Calculations with PBEsol in the unnamed code gave the outward shift of the neighbours, gap between filled and empty levels and maximum shift of a host atom of 11 point defects in crystals that contain scandium. The table below shows the results.

```
crystal          crystal structure                                                    defect  mean outward shift of neighbours (Å)  gap between filled and empty levels (eV)  max. shift of a host atom (Å)
YScInN3                       P3m1         In-on-Sc antisite (site 1 of 2), cell of 36 atoms                                 0.062                                      1.14                            0.1
Sc5InN6                       C2/m       N vacancy (next to 1 In and 5 Sc), cell of 23 atoms                                 0.045                                      0.00                            0.2
ScTaPb2O6                     Amm2                O vacancy (next to 1 Ta), cell of 29 atoms                                 0.284                                      0.40                            0.6
Sc3InN4                     I4/mmm         In-on-Sc antisite (site 1 of 2), cell of 40 atoms                                 0.061                                      0.85                            0.1
ScGa2InO6                       R3                              In vacancy, cell of 39 atoms                                 0.141                                      0.00                            0.2
ScSbTe2Se                        –                Se-on-Sb antisite, sheet, cell of 35 atoms                                 0.271                                      0.00                            0.3
Sc2AlGaO6                       R3                Sc vacancy (site 1 of 2), cell of 39 atoms                                 0.144                                      0.00                            0.2
Sc3Al3GaIn4BN12                 P3                In vacancy (site 3 of 4), cell of 23 atoms                                 0.015                                      0.21                            0.1
Sc2Al2InN5                     R3m                              In vacancy, cell of 39 atoms                                 0.079                                      0.00                            0.1
ScRh                     CsCl type                              Rh vacancy, cell of 31 atoms                                −0.043                                      0.00                            0.0
YSc2In2N5                     C2/m  N vacancy (next to 3 In, 1 Sc and 2 Y), cell of 29 atoms                                 0.018                                      0.00                            0.1
```

Crystals with a larger outward shift of the neighbours mostly have a larger maximum shift of a host atom as well. The In vacancy in Sc2Al2InN5 and the N vacancy in Sc5InN6 are an exception. The In vacancy in Sc2Al2InN5 has the larger outward shift of the neighbours (0.079 Å against 0.045 Å). Yet its maximum shift of a host atom is smaller, at 0.1 Å against 0.2 Å. The 3 crystals that contain oxygen have a mean outward shift of the neighbours of 0.190 Å. The others have a mean of 0.064 Å.